The table below gives the formation energy, maximum zone-centre phonon frequency without LO shift, mean nearest-neighbour distance and density for 14 crystals of space group P3m1 that contain bismuth, all of them calculated with PET-OMat-S in UPET 0.3.1.

| crystal | formation energy (eV/atom) | max. phonon at Γ, no LO shift (cm⁻¹) | mean nearest-neighbour distance (Å) | density (g/cm³) |
|---|---|---|---|---|
| Y2GaBBi4 | 0.216 | 427.0 | 2.7507 | 6.587 |
| GaBBi4Sb2 | 0.422 | 395.3 | 2.7364 | 6.831 |
| CuBiTe2 | 0.001 | 168.9 | 2.7317 | 6.549 |
| ZnHgBiBr | -0.191 | 167.1 | 2.7168 | 6.497 |
| In2Ni2Bi | -0.013 | 187.4 | 2.6819 | 9.269 |
| Ga2InBi2P | 0.034 | 301.6 | 2.6382 | 6.234 |
| Ga2In2BiAs3 | -0.125 | 219.7 | 2.6241 | 5.742 |
| ZnHgBiCl | -0.258 | 166.7 | 2.6158 | 6.217 |
| CoCuSnBi | 0.080 | 210.9 | 2.5884 | 9.732 |
| Ga3BiSbP | -0.083 | 314.4 | 2.5606 | 5.633 |
| GaBiAsP | -0.003 | 328.3 | 2.5562 | 5.587 |
| Al3Ga3BiAs5 | -0.280 | 361.1 | 2.5055 | 4.803 |
| Al2BiP | -0.134 | 412.0 | 2.5032 | 4.588 |
| AlGaBiP | -0.126 | 345.0 | 2.4928 | 5.260 |

- Of the crystals in the table, CoCuSnBi has the highest density, 9.732 g/cm³, and Al2BiP has the lowest, 4.588 g/cm³.
- I observe a general tendency for the mean nearest-neighbour distance to be larger in crystals whose density is higher, with some exceptions.
- This does not hold for CoCuSnBi and ZnHgBiBr. Although CoCuSnBi has the higher density (9.732 g/cm³ against 6.497 g/cm³), its mean nearest-neighbour distance (2.5884 Å) is smaller than that of ZnHgBiBr (2.7168 Å).
- Of the crystals in the table, 3 contain aluminium. Their density averages 4.884 g/cm³, against 6.807 g/cm³ for all others.